Listed here are 18 crystals of two elements with their volume per atom and density. The values were calculated with PW91, using VASP. Unlike the other columns, the mean atomic mass comes from the formula rather than from the calculations.

\begin{tabular}{lrrr}
\hline
crystal & volume per atom (Å³) & mean atomic mass (u) & density (g/cm³) \\
\hline
KI (rock salt) & 46.37 & 83.00 & 2.97 \\
BaO2 (I4/mmm) & 17.29 & 56.44 & 5.42 \\
LaTe (rock salt) & 34.15 & 133.25 & 6.48 \\
PbS (rock salt) & 27.07 & 119.63 & 7.34 \\
ScF3 (ReO3 type) & 16.79 & 25.49 & 2.52 \\
InP (zinc blende) & 26.43 & 72.90 & 4.58 \\
RhO2 (fluorite) & 9.87 & 44.97 & 7.57 \\
ScGa3 (Cu3Au type) & 17.57 & 63.53 & 6.00 \\
GaAs (wurtzite) & 23.73 & 72.32 & 5.06 \\
IrSn2 (fluorite) & 22.29 & 143.21 & 10.67 \\
ScS (rock salt) & 17.80 & 38.51 & 3.59 \\
CaNi2 (cubic Laves) & 15.53 & 52.49 & 5.61 \\
Cu2O (Pn-3m) & 13.29 & 47.70 & 5.96 \\
HfO2 (P2\_1/c) & 11.65 & 70.16 & 10.00 \\
Al2O3 (R-3c) & 8.72 & 20.39 & 3.88 \\
MgTe (wurtzite) & 34.42 & 75.95 & 3.66 \\
AlAs (zinc blende) & 23.53 & 50.95 & 3.60 \\
Ag2O (Pn-3m) & 18.48 & 77.25 & 6.94 \\
\hline
\end{tabular}

In this table the largest volume per atom belongs to KI (46.37 Å³) and the smallest to Al2O3 (8.72 Å³). A larger volume per atom generally goes with a higher mean atomic mass in this table, with some exceptions.

Compared with HfO2, ScS has the larger volume per atom (17.80 Å³ against 11.65 Å³) and yet the lower mean atomic mass (38.51 u against 70.16 u). Close agreement in volume per atom between LaTe and MgTe (34.15 Å³ against 34.42 Å³) is not matched in mean atomic mass, where the values are 133.25 u and 75.95 u. A mean volume per atom of 13.22 Å³ is found for the 6 crystals that contain oxygen, and one of 25.47 Å³ for the remainder.